**Crystals of space group P6_3/mmc: band gaps**

The table below lists band gaps for 15 crystals of space group P6_3/mmc, calculated with LDA in Elk 10.4.9. Geometries come from an earlier relaxation with rev-vdW-DF2. Mean atomic mass is fixed by composition and is listed for reference, not as a result.

```
crystal,band gap (eV),mean atomic mass (u)
BN,3.356,12.41
GaN,1.315,41.87
WSe2,0.929,113.93
WS2,0.921,82.65
MoS2,0.812,53.36
SiC,0.727,20.05
AlP,0.569,28.98
GaP,0.473,50.35
SnTe,0.405,123.16
C,0.000,12.01
BP,0.000,20.89
SnC,0.000,65.36
ReTe2,0.000,147.14
GaAs,0.000,72.32
BAs,0.000,42.87
```

I see no consistent connection between mean atomic mass and band gap in these data.